We calculated the longitudinal speed of sound and minimum optical phonon frequency of 11 crystals of three elements with PET-OMat-S, using UPET. The results are shown in the table below. We should keep in mind that the mean atomic mass is not a calculated result. It is simply read off from the formula.

| crystal | structure | longitudinal speed of sound (km/s) | mean atomic mass (u) | min. optical phonon at Γ (cm⁻¹) |
|---|---|---|---|---|
| Ti2CoSi | F-43m | 6.21 | 45.7 | 187 |
| Zr2TiN3 | Immm | 7.88 | 45.4 | 152 |
| TiNbAl2 | P4/mmm | 6.42 | 48.7 | 141 |
| Ti3TaAl8 | Imm2 | 6.69 | 45.0 | 97 |
| AlCo2Ni | C2/m | 5.84 | 50.9 | 96 |
| Si10GeC | Cm | 7.86 | 30.5 | 93 |
| Ni3Ag2Ru5 | Cmmm | 5.30 | 89.7 | 63 |
| MgNiTe4 | P2_1/c | 3.56 | 98.9 | 50 |
| Ag3AuCl4 | I4/mmm | 2.64 | 82.8 | 26 |
| TaNb4Ru5 | P2/m | 5.54 | 105.8 | -87 |
| NbSi3C4 | Cmmm | 8.71 | 28.2 | -105 |

Of all the crystals in the table, NbSi3C4 has the highest longitudinal speed of sound, at 8.71 km/s, and Ag3AuCl4 has the lowest longitudinal speed of sound, at 2.64 km/s. There is a tendency in the table: where the longitudinal speed of sound is higher, the mean atomic mass is usually lower. It is a tendency, not a strict law, so some crystals may not follow it. TaNb4Ru5 does not follow this pattern. Its longitudinal speed of sound of 5.54 km/s is higher than the 2.64 km/s of Ag3AuCl4, yet its mean atomic mass, 105.8 u, is higher than that of Ag3AuCl4 (82.8 u). On average, the longitudinal speed of sound is 7.59 km/s for the 3 crystals that contain silicon and 5.48 km/s for all the others.

Imaginary phonon frequencies are shown in the table as negative numbers. If one appears, we can conclude that the structure is not stable in the form given here.